Below are 11 crystals that contain magnesium. Their density and band gap come from calculations with PBE+D3(BJ), run in the unnamed plane-wave code.

| crystal | density (g/cm³) | band gap (eV) |
|---|---|---|
| MgH2 (rutile) | 1.5 | 3.8 |
| MgH2 (fluorite) | 1.7 | 0.0 |
| Mg2Si (antifluorite) | 2.1 | 0.2 |
| MgH2O2 (P-3m1) | 2.4 | 4.5 |
| MgF2 (rutile) | 3.1 | 7.0 |
| Mg2Ge (antifluorite) | 3.2 | 0.1 |
| MgSe (wurtzite) | 3.3 | 2.7 |
| Mg2Sn (antifluorite) | 3.7 | 0.0 |
| MgBr2 (CdI2 type) | 3.9 | 4.4 |
| BaMgAsF (P4/nmm) | 4.7 | 1.6 |
| BaMgSbF (P4/nmm) | 4.9 | 1.2 |

BaMgSbF has the highest density in the table, 4.9 g/cm³. At the other end, MgH2 (rutile) has the lowest density, 1.5 g/cm³. We find no clear trend connecting density and band gap for these crystals. For the density, a mean of 1.9 g/cm³ holds for the 3 crystals that contain hydrogen, and a mean of 3.6 g/cm³ for the others. Down the group, the density increases at every step: Mg2Si 2.1 g/cm³, Mg2Ge 3.2 g/cm³, Mg2Sn 3.7 g/cm³.